The net spin moments per atom of crystals of space group Cmmm from calculation

The calculations used PBE as implemented in FLEUR. They were carried out for 14 crystals of space group Cmmm. The table gives the resulting net spin moments per atom. Before these calculations, all structures were relaxed with PBEsol. Mean atomic masses come from the formulas alone. No calculation was needed for them.

```json
[
  {"crystal": "Fe7PdPt8", "net moment per atom (μB)": 1.4, "mean atomic mass (u)": 129},
  {"crystal": "AgRu", "net moment per atom (μB)": 0.3, "mean atomic mass (u)": 104},
  {"crystal": "Co5W2Mo", "net moment per atom (μB)": 0.2, "mean atomic mass (u)": 95},
  {"crystal": "HfMnGa2", "net moment per atom (μB)": 0.6, "mean atomic mass (u)": 93},
  {"crystal": "MnAl4NiIr2", "net moment per atom (μB)": 0.1, "mean atomic mass (u)": 76},
  {"crystal": "NbMn", "net moment per atom (μB)": 0.3, "mean atomic mass (u)": 74},
  {"crystal": "TaVCo6", "net moment per atom (μB)": 0.5, "mean atomic mass (u)": 73},
  {"crystal": "ZrMnGa2", "net moment per atom (μB)": 0.6, "mean atomic mass (u)": 71},
  {"crystal": "TiMnGa2", "net moment per atom (μB)": 0.5, "mean atomic mass (u)": 61},
  {"crystal": "FeNi3", "net moment per atom (μB)": 1.1, "mean atomic mass (u)": 58},
  {"crystal": "MnFeNi6", "net moment per atom (μB)": 1.2, "mean atomic mass (u)": 58},
  {"crystal": "HfNb2VO8", "net moment per atom (μB)": 0.2, "mean atomic mass (u)": 45},
  {"crystal": "ZnCuF4", "net moment per atom (μB)": 0.0, "mean atomic mass (u)": 34},
  {"crystal": "CrNiF4", "net moment per atom (μB)": 0.9, "mean atomic mass (u)": 31}
]
```

- The net spin moment per atom ranges from 0.0 μB for ZnCuF4 to 1.4 μB for Fe7PdPt8.
- Sorting the crystals by net spin moment per atom does not put them in any clear order of mean atomic mass.
- The mean net spin moment per atom is 1.2 μB for the 3 crystals that contain iron. For the rest it is 0.4 μB.